Calculated work function and density of states near the Fermi level for films with (110) faces

Below, the work function and density of states near the Fermi level are listed for 12 films with (110) faces. These values were obtained from calculations with PBE in Quantum ESPRESSO. Before these calculations, the structures were relaxed with PBEsol.

```
crystal,crystal structure,film,work function (eV),DOS within 0.2 eV of the Fermi level (states/eV per atom)
CoPt(110),–,"11 Å, Pt at the surface",5.109,1.256
CoNiRu2(110),Pmmm,6.3 Å,5.026,1.259
AlIr(110),CsCl type,4.2 Å,4.974,0.730
ZnCo2Ge(110),Heusler,8.0 Å,4.839,0.800
Rh3Te4(110),C2/m,7.6 Å,4.659,0.604
WSiGe(110),I4mm,11.5 Å,4.314,0.614
LiPb(110),–,"10 Å, Pb at the surface",4.032,0.469
ScTaB2(110),Pmn2_1,8.4 Å,3.745,0.519
Sc2ZnPt(110),Heusler,6.9 Å,3.693,0.888
ScAg(110),CsCl type,9.6 Å,3.607,1.060
Li5Mg2(110),–,"11 Å, Mg at the surface",3.525,0.540
Ti(110),fcc,14.3 Å,3.357,1.581
```

The work function ranges from 3.357 eV for Ti(110) to 5.109 eV for CoPt(110). Within this table, the work function gives no clear indication of the density of states near the Fermi level. Averaged over the 3 crystals that contain cobalt, the work function comes to 4.991 eV. The other crystals give a mean of 3.990 eV. CoNiRu2(110) and AlIr(110) have nearly the same work function (5.026 eV and 4.974 eV), but clearly different densities of states near the Fermi level: 1.259 states/eV per atom and 0.730 states/eV per atom.